I used Quantum ESPRESSO 7.5 with RPBE to calculate the formation energy and mean nearest-neighbour distance of the 20 crystals of two elements in this table.

```
crystal,structure,formation energy (eV/atom),mean nearest-neighbour distance (Å)
WC,wurtzite,0.4208,1.99
WN,wurtzite,0.0760,2.01
ZnO,wurtzite,-1.3376,2.03
MoN,WC type,-0.1598,2.19
WN,WC type,0.0953,2.21
ZrBe5,P6/mmm,-0.2444,2.27
ScBe5,P6/mmm,-0.1921,2.28
HfN,rock salt,-1.5317,2.28
ZnS,P6_3mc,-0.7763,2.38
Sn3C,P3m1,0.5572,2.39
WP,wurtzite,0.1456,2.41
FeCo,CsCl type,-0.0902,2.49
MnCo,CsCl type,-0.0238,2.49
CoRu,CsCl type,0.3505,2.55
AlRh,CsCl type,-1.0677,2.61
AlRu,CsCl type,-0.6340,2.61
PdSb,zinc blende,-0.0536,2.63
LuS,rock salt,-1.7388,2.70
NbRu,CsCl type,-0.1762,2.76
InRh,CsCl type,-0.3531,2.83
```

Sn3C has the highest formation energy in the table, 0.5572 eV/atom, and LuS has the lowest formation energy, -1.7388 eV/atom. I see no clear relation between mean nearest-neighbour distance and formation energy in this table. Taking only the 4 crystals that contain tungsten, I get a mean formation energy of 0.1844 eV/atom, against -0.4670 eV/atom for all other entries.